We report mean nearest-neighbour distance, maximum zone-centre phonon frequency without LO shift, band gap and minimum optical phonon frequency of 15 crystals of three elements, all computed with PBEsol using GPAW.

| crystal | structure | mean nearest-neighbour distance (Å) | max. phonon at Γ, no LO shift (cm⁻¹) | band gap (eV) | min. optical phonon at Γ (cm⁻¹) |
|---|---|---|---|---|---|
| BaLiAs | P-6m2 | 2.8811 | 363.2 | 0.49 | 78 |
| Al2PN | P3m1 | 2.0290 | 644.1 | 0.00 | 144 |
| Mg2SbCl | R3m | 2.6296 | 279.2 | 0.56 | 59 |
| Al4CuRu | P4/mmm | 2.5205 | 316.1 | 0.00 | 127 |
| CdCN2 | R-3m | 1.5131 | 2028.0 | 2.27 | 193 |
| AlInSe2 | I4/mcm | 2.7660 | 233.6 | 0.00 | -108 |
| KAgF2 | P-3m1 | 2.5257 | 286.0 | 1.62 | 61 |
| RbBiSe2 | R-3m | 3.0651 | 155.3 | 1.02 | 55 |
| CuBTe2 | I-42d | 2.3406 | 535.6 | 1.05 | 68 |
| SiH2Se | P4/mmm | 1.8566 | 1487.5 | 0.00 | -47 |
| MgSn2Br6 | P-31m | 2.7534 | 202.9 | 1.56 | 23 |
| KNaTe | P4/nmm | 3.2395 | 188.6 | 1.99 | 59 |
| RbLuO2 | R-3m | 2.3219 | 514.1 | 0.50 | -83 |
| BaSeS3 | P2_1/m | 2.4112 | 381.2 | 0.80 | 10 |
| V2CrFe | P4/mmm | 2.4705 | 361.6 | 0.00 | 158 |

Crystals with a higher maximum zone-centre phonon frequency without LO shift mostly have a smaller mean nearest-neighbour distance. Compared with Mg2SbCl, BaLiAs has a higher maximum zone-centre phonon frequency without LO shift, 363.2 cm⁻¹ against 279.2 cm⁻¹, but a larger mean nearest-neighbour distance, 2.8811 Å against 2.6296 Å. Among these crystals, CdCN2 shows the highest maximum zone-centre phonon frequency without LO shift and RbBiSe2 the lowest, with 2028.0 cm⁻¹ and 155.3 cm⁻¹. Phonon frequencies listed as negative are imaginary, so the structure in this form is not dynamically stable.